# Calculated maximum shift of a host atom, density of states near the Fermi level and outward shift of the neighbours of point defects in crystals that contain cobalt

This table collects the calculated maximum shift of a host atom, density of states near the Fermi level and outward shift of the neighbours of 12 point defects in crystals that contain cobalt. The unnamed code serves for all calculations, which use PBEsol.

```
crystal	crystal structure	defect	max. shift of a host atom (Å)	DOS within 0.4 eV of the Fermi level (states/eV per atom)	mean outward shift of neighbours (Å)
Ti3CoNi4Si4	Pm	Ni vacancy (site 4 of 4), cell of 23 atoms	0.09	0.78	-0.017
Al10Co3PtRh	Pm	Al vacancy (site 6 of 10), cell of 29 atoms	0.35	0.42	-0.071
Al6CoRh2Ru3	Cmmm	Ru vacancy (site 2 of 2), cell of 35 atoms	0.05	0.49	-0.048
Fe4CoNi2Pd	Amm2	Pd vacancy, cell of 31 atoms	0.20	1.01	-0.083
Hf2CoCu	P4/mmm	Hf vacancy, cell of 31 atoms	0.26	0.80	0.142
MnCoB2	I-4m2	Co-on-Mn antisite, cell of 32 atoms	0.02	0.60	0.002
Th2Co17	R-3m	Co vacancy (site 4 of 4), cell of 37 atoms	0.11	1.25	-0.011
AlCo2	P-3m1	Co vacancy (next to 8 Co), cell of 35 atoms	0.02	0.99	0.003
Hf3NbCo8	R3m	Co-on-Hf antisite (next to 12 Co, 3 Hf and 1 Nb), cell of 36 atoms	0.29	1.35	-0.055
ThCoSi3	I4mm	Th-on-Co antisite, cell of 25 atoms	1.01	0.56	0.324
Co5Pd	Cm	Pd-on-Co antisite (site 2 of 5), cell of 36 atoms	0.08	0.92	0.047
TaCo2	R-3m	Ta-on-Co antisite (site 1 of 2), +1% biaxial strain in the (111) plane, cell of 24 atoms	0.11	1.31	0.035
```

The maximum shift of a host atom and the outward shift of the neighbours show no clear relation in this table.